### Table of mean nearest-neighbour distance and maximum atomic spin moment for crystals of four elements

The mean nearest-neighbour distance and maximum atomic spin moment of 7 crystals of four elements are listed below. They were computed with VASP, using PBEsol. The mean atomic mass in the table was not calculated. It is taken from the formula.

| crystal | mean nearest-neighbour distance (Å) | mean atomic mass (u) | max. spin moment of an atom (μB) |
|---|---|---|---|
| MgCrPCl (Pmm2) | 2.4049 | 35.68 | 3.52 |
| FeCoNiCu (Pmm2) | 2.4464 | 59.25 | 2.51 |
| NaY2FeO6 (R-3) | 1.9590 | 35.26 | 2.33 |
| TiVCo6N2 (Fm-3m) | 2.0105 | 48.04 | 1.45 |
| Mn6InSnC2 (P4/mmm) | 2.0838 | 58.72 | 1.29 |
| SrVNiAs2 (I-4m2) | 2.5674 | 69.42 | 1.09 |
| Ti2TaRuO8 (Pmmm) | 1.9664 | 42.15 | 0.90 |

Of all crystals in the table, SrVNiAs2 has the largest mean nearest-neighbour distance, at 2.5674 Å. The smallest mean nearest-neighbour distance belongs to NaY2FeO6, at 1.9590 Å. Most crystals with a higher mean atomic mass also have a larger mean nearest-neighbour distance. The rule is not strict. TiVCo6N2 and MgCrPCl go against this tendency. The mean atomic mass of TiVCo6N2 is higher, 48.04 u against 35.68 u. Yet its mean nearest-neighbour distance is smaller, 2.0105 Å against 2.4049 Å.